Sulfur vacancies: defect formation energy, maximum shift of a host atom and outward shift of the neighbours

Calculations with SevenNet-0+D3(BJ) in SevenNet provided the defect formation energy, maximum shift of a host atom and outward shift of the neighbours of the 11 sulfur vacancies in the table.

\begin{tabular}{lrrrrr}
\hline
crystal & crystal structure & defect & defect formation energy (eV) & max. shift of a host atom (Å) & mean outward shift of neighbours (Å) \\
\hline
Bi2SO2 & I4/mmm & S vacancy, cell of 24 atoms & 1.94 & 0.1 & -0.01 \\
WMoS4 & P-6m2 & S vacancy (next to 3 Mo), +2\% biaxial strain in the (0001) plane, cell of 23 atoms & 3.26 & 0.1 & -0.03 \\
Pt2SnS6 & P-3m1 & S vacancy (site 3 of 3), cell of 35 atoms & 1.02 & 0.1 & 0.09 \\
Mo4Se3S5 & P3m1 & S vacancy (site 4 of 5), cell of 35 atoms & 3.16 & 0.1 & -0.07 \\
PtS2 & CdI2 type & S vacancy, cell of 26 atoms & 0.99 & 0.1 & 0.13 \\
W4Te3S5 & Pm & S vacancy (site 1 of 5), cell of 23 atoms & 3.75 & 0.2 & -0.07 \\
Zr2Sn2Se3S5 & Cm & S vacancy (site 3 of 3), cell of 23 atoms & 1.61 & 0.3 & 0.12 \\
In2CS & R3m & S vacancy, cell of 27 atoms & 2.29 & 0.4 & -0.25 \\
Zn4CdS5 & R3m & S vacancy (site 1 of 5), cell of 29 atoms & 2.36 & 0.5 & -0.32 \\
SbSI & Pnma & S vacancy, cell of 23 atoms & 1.47 & 0.6 & -0.17 \\
TiS3 & – & S vacancy (3-fold site), sheet, cell of 31 atoms & 0.64 & 1.0 & -1.01 \\
\hline
\end{tabular}

- Crystals with a larger maximum shift of a host atom tend to have a smaller outward shift of the neighbours, although not without exception.
- Compared with the S vacancy in Mo4Se3S5, the S vacancy in Zr2Sn2Se3S5 has a larger maximum shift of a host atom (0.3 Å against 0.1 Å) and nevertheless a larger outward shift of the neighbours (0.12 Å against -0.07 Å).
- Among the listed crystals, the outward shift of the neighbours is largest for the S vacancy in PtS2 (0.13 Å) and smallest for the S vacancy in TiS3 (-1.01 Å).